Table of formation energy, density and band gap for crystals of space group R3

What follows are calculated formation energy, density and band gap for 21 crystals of space group R3. I did the calculations in VASP at the PBE level. Unlike the other columns, the mean atomic mass needs no calculation. The formula determines it.

| crystal | mean atomic mass (u) | formation energy (eV/atom) | density (g/cm³) | band gap (eV) |
|---|---|---|---|---|
| La2TiBiO6 | 63.07 | -2.75 | 6.358 | 0.67 |
| Li4Ta3NbO12 | 42.78 | -2.70 | 6.550 | 3.56 |
| RbLiNb2O6 | 37.42 | -2.57 | 3.747 | 3.99 |
| ScAlGaBiO6 | 44.66 | -2.31 | 6.579 | 3.07 |
| Li2NbAsO6 | 27.77 | -2.04 | 4.317 | 2.82 |
| KNiP3O9 | 23.91 | -2.03 | 2.611 | 1.81 |
| NbCuWO6 | 48.48 | -2.01 | 6.543 | 0.69 |
| Al2Ga5BiO12 | 40.18 | -1.96 | 6.348 | 1.90 |
| HfZn2PbO6 | 61.24 | -1.83 | 8.230 | 1.41 |
| V2CdGeO6 | 38.29 | -1.82 | 5.200 | 0.00 |
| MnZnSn2O6 | 45.37 | -1.51 | 6.177 | 0.00 |
| Cd2WGeO6 | 57.73 | -1.47 | 7.174 | 1.45 |
| ZnHgSn2O6 | 59.94 | -1.26 | 7.687 | 0.55 |
| CdCuSn2O6 | 50.94 | -1.23 | 6.694 | 0.00 |
| Li2HfWS6 | 56.86 | -0.91 | 4.824 | 0.72 |
| Al3Pd4Si | 66.84 | -0.81 | 7.616 | 0.00 |
| Mg2TiGeSe6 | 64.29 | -0.78 | 4.621 | 0.00 |
| HfAg2WS6 | 77.04 | -0.50 | 6.223 | 0.26 |
| Ca3SiGe5 | 56.83 | -0.44 | 4.049 | 0.00 |
| Co3MoSi3Ge | 53.70 | -0.34 | 7.164 | 0.00 |
| Ta3CoW2Mo3 | 139.70 | 0.01 | 14.348 | 0.00 |

I see a general trend: a larger band gap usually comes with a lower formation energy. An exception I noticed is Al2Ga5BiO12: its band gap of 1.90 eV is above the 0.67 eV of La2TiBiO6, but its formation energy, -1.96 eV/atom, is higher than the -2.75 eV/atom I get for La2TiBiO6. The volumes here are from PBE, which usually overestimates them slightly and so underestimates the densities.